### Crystals that contain hafnium: formation energy, bulk modulus, volume per atom and shear modulus

I calculated the formation energy, bulk modulus, volume per atom and shear modulus of 10 crystals that contain hafnium with SevenNet-l3i5 in SevenNet 0.13.0, and the results are in the table below.

| crystal | formation energy (eV/atom) | bulk modulus (GPa) | volume per atom (Å³) | shear modulus (GPa) |
|---|---|---|---|---|
| HfSn3Se2S6 (C2) | -0.6378 | 33.0 | 25.117 | 18 |
| HfTi2Pb3O9 (P4mm) | -2.3905 | 56.7 | 14.158 | 26 |
| Hf3NbO8 (Amm2) | -3.1736 | 167.0 | 11.299 | 39 |
| HfTiV2Si8 (Amm2) | -0.4678 | 159.0 | 14.330 | 60 |
| Hf2SiGeO8 (C222) | -2.6784 | 191.4 | 12.043 | 62 |
| Hf4Ti4C5 (C2/m) | -0.7705 | 165.7 | 14.008 | 80 |
| Ba3HfNb2O9 (P4/mmm) | -2.9563 | 162.1 | 14.538 | 80 |
| Sr2HfTiN4 (C2/m) | -1.2773 | 137.9 | 13.881 | 92 |
| HfGe2SnO8 (P-1) | -2.0504 | 194.4 | 11.163 | 102 |
| ZrHf4O10 (C2/m) | -3.4301 | 247.6 | 10.997 | 107 |

The volume per atom ranges from 10.997 Å³ for ZrHf4O10 to 25.117 Å³ for HfSn3Se2S6. Looking down the columns, the crystals with the higher bulk modulus usually have the smaller volume per atom. Compare Ba3HfNb2O9 and HfTi2Pb3O9: the bulk modulus is higher for Ba3HfNb2O9 (162.1 GPa, against 56.7 GPa), but the volume per atom is larger (14.538 Å³, against 14.158 Å³). The 6 crystals that contain oxygen have a mean volume per atom of 12.366 Å³, the others one of 16.834 Å³.